Crystals of three elements: mean nearest-neighbour distance and effective hole mass

The table below lists mean nearest-neighbour distance and effective hole mass for 8 crystals of three elements, calculated with PBE in Quantum ESPRESSO. The average atomic mass column is taken from the chemical formula, not computed.

| crystal | mean nearest-neighbour distance (Å) | hole mass (mₑ) | mean atomic mass (u) |
|---|---|---|---|
| CsGeI3 (R3m) | 3.09 | 0.18 | 117.25 |
| Al2In3P5 (R3m) | 2.46 | 0.23 | 55.33 |
| Si9SnC2 (P3) | 2.02 | 0.33 | 32.96 |
| Y2Mg3As4 (P-43m) | 2.75 | 0.49 | 61.16 |
| AgBS2 (I-42d) | 2.11 | 0.83 | 45.70 |
| TaSbO5 (Cmcm) | 1.91 | 2.53 | 54.67 |
| K2PtCl6 (Fm-3m) | 2.61 | 2.62 | 54.00 |
| Rb2WO4 (spinel) | 2.12 | 3.36 | 59.82 |

The largest mean nearest-neighbour distance in the table belongs to CsGeI3 (3.09 Å), the smallest to TaSbO5 (1.91 Å). Sorting by mean atomic mass roughly sorts by mean nearest-neighbour distance as well, with a higher mean atomic mass usually meaning a larger mean nearest-neighbour distance. Compare TaSbO5 with AgBS2: mean atomic mass 54.67 u against 45.70 u, so TaSbO5 has the higher mean atomic mass. Its mean nearest-neighbour distance, 1.91 Å, is still smaller than the 2.11 Å of AgBS2. With mean atomic mass at 54.67 u and 54.00 u, TaSbO5 and K2PtCl6 are almost equal there, yet their mean nearest-neighbour distance differs: 1.91 Å against 2.61 Å.